**Crystals of space group Amm2 compared by volume per atom, shear modulus and transverse speed of sound**

Here we have 7 crystals of space group Amm2, and for each one the volume per atom, shear modulus and transverse speed of sound were calculated with PET-MAD-S 1.6, using UPET.

| crystal | volume per atom (Å³) | shear modulus (GPa) | transverse speed of sound (km/s) |
|---|---|---|---|
| K5PS4Cl2 | 30.5 | 6.4 | 1.826 |
| Al2GaInSb4 | 30.7 | 24.1 | 2.217 |
| Al3In3Sb2AsP3 | 25.9 | 31.6 | 2.659 |
| Al2Ga2SbAs3 | 24.4 | 36.2 | 2.810 |
| HfTiGe2 | 17.1 | 38.5 | 2.066 |
| AlGa3SbP3 | 22.4 | 40.3 | 3.107 |
| LiBC5 | 8.8 | 94.4 | 6.713 |

Looking across the table, a larger volume per atom tends to come with a lower shear modulus. The tendency does not hold for every pair. Al2GaInSb4 has the larger volume per atom (30.7 Å³ against 30.5 Å³ for K5PS4Cl2), yet its shear modulus of 24.1 GPa is higher than that of K5PS4Cl2, at 6.4 GPa. Of all the crystals here, the shear modulus is highest for LiBC5 (94.4 GPa) and lowest for K5PS4Cl2 (6.4 GPa).